Table of elastic constant C33, elastic constant C13 and minimum optical phonon frequency for crystals of four elements

Calculated with PET-MAD-S 1.6 in UPET: elastic constant C33, elastic constant C13 and minimum optical phonon frequency for 9 crystals of four elements.

```
crystal,structure,C33 (GPa),C13 (GPa),min. optical phonon at Γ (cm⁻¹)
HfNb2VN4,P-6m2,594.4,97.7,120.99
GaBAsN,R3m,340.9,50.8,131.94
ScAl4InN6,P3m1,321.6,110.0,68.90
CuAuPd2Sn,P3m1,215.5,79.1,65.31
Mg2SiSnN4,I-4,203.7,125.2,235.70
In4Sb2PN,R3m,113.2,38.4,25.13
Mg2Zn3BeTe6,P3m1,87.0,24.5,22.80
BaSrCdAs2,P3m1,57.6,25.9,53.80
SnPbTeS,R3m,26.3,20.2,-26.66
```

Crystals with a higher minimum optical phonon frequency mostly have a higher elastic constant C13, with some exceptions. GaBAsN and ScAl4InN6 go against this: GaBAsN has the higher minimum optical phonon frequency (131.94 cm⁻¹ against 68.90 cm⁻¹) but the lower elastic constant C13 (50.8 GPa against 110.0 GPa). Imaginary frequencies are written as negative values here. Any such value means the structure is not stable in this form.